The table lists the distance to the site's neighbours, substitution energy and change in volume per atom of 11 aluminium-doped crystals, calculated at the PBEsol level with VASP.

| crystal | crystal structure | defect | mean distance to neighbours (Å) | substitution energy (eV) | change in volume (%) |
|---|---|---|---|---|---|
| ZrBeSi | P6_3/mmc | Al-doped, cell of 24 atoms | 2.2084 | 1.4 | 1.1 |
| Si3GeO8 | P2/m | Al-doped, cell of 48 atoms | 1.8746 | 0.9 | 0.9 |
| CoSi | P2_13 | Al-doped, cell of 32 atoms | 2.5440 | 0.3 | 0.7 |
| Si3Ge5 | P-43m | Al-doped, cell of 32 atoms | 2.4572 | 0.3 | 0.6 |
| ZnCdTe2 | P3m1 | Al-doped, cell of 32 atoms | 2.6682 | 0.9 | −0.1 |
| Cd4Te3Se | R3m | Al-doped, cell of 32 atoms | 2.5596 | 0.5 | −0.3 |
| ZnHgSeS | Pmm2 | Al-doped, cell of 32 atoms | 2.3662 | −1.0 | −0.4 |
| HgPd | P4/mmm | Al-doped, cell of 32 atoms | 2.8161 | −1.1 | −0.9 |
| Au2Pb | cubic Laves | Al-doped, cell of 24 atoms | 3.2751 | 0.6 | −1.5 |
| SnS2 | I-42d | Al-doped, cell of 30 atoms | 2.2599 | −0.5 | −4.1 |
| PbO2 | P4_2/mnm | Al-doped, cell of 24 atoms | 1.9595 | −3.2 | −4.5 |

In general, the substitution energy is higher where the change in volume per atom is larger, although the relation is not strict. A counterexample is given by Al-doped CoSi and Al-doped Au2Pb. With a change in volume per atom of 0.7 %, Al-doped CoSi exceeds Al-doped Au2Pb (−1.5 %) in this respect, but its substitution energy, 0.3 eV, is lower than the 0.6 eV found for Al-doped Au2Pb. Likewise, Al-doped HgPd does not follow the trend when compared with Al-doped SnS2: its change in volume per atom is larger (−0.9 % against −4.1 %), whereas its substitution energy, at −1.1 eV, is lower than the −0.5 eV of Al-doped SnS2.

All defects are neutral, and their energies refer to the exchange of atoms with the pure elements.